Calculated values of electron affinity, ionisation energy, minimum direct gap and surface energy for 7 films with (001) faces that contain tellurium follow. Method: PBEsol, program: VASP.

```
crystal         crystal structure    film  electron affinity (eV)  ionisation energy (eV)  minimum direct gap (eV)  surface energy (J/m²)
PdTe2(001)                   Pa-3   6.6 Å                     4.7                     4.9                    0.411                   0.35
SnTe2(001)                   Pa-3  14.9 Å                     4.0                     4.2                    0.454                   0.15
LiScTe4(001)               P2_1/c   7.0 Å                     4.3                     4.9                    0.724                   0.19
PbTe(001)               rock salt  16.1 Å                     3.8                     4.6                    0.770                   0.24
Pb4TeSe2S(001)               C2/m  14.2 Å                     4.3                     5.3                    1.029                   0.48
Cs2Te(001)                   Pnma  22.8 Å                     1.4                     3.1                    1.770                   0.18
BaTeO3(001)                P2_1/m  13.5 Å                     2.7                     5.1                    2.519                   0.19
```

The electron affinity and the minimum direct gap tend to move in opposite directions across the table. Counterexample: Pb4TeSe2S(001), electron affinity 4.3 eV, minimum direct gap 1.029 eV, against SnTe2(001), electron affinity 4.0 eV, minimum direct gap 0.454 eV. The electron affinity is larger for Pb4TeSe2S(001), the minimum direct gap larger.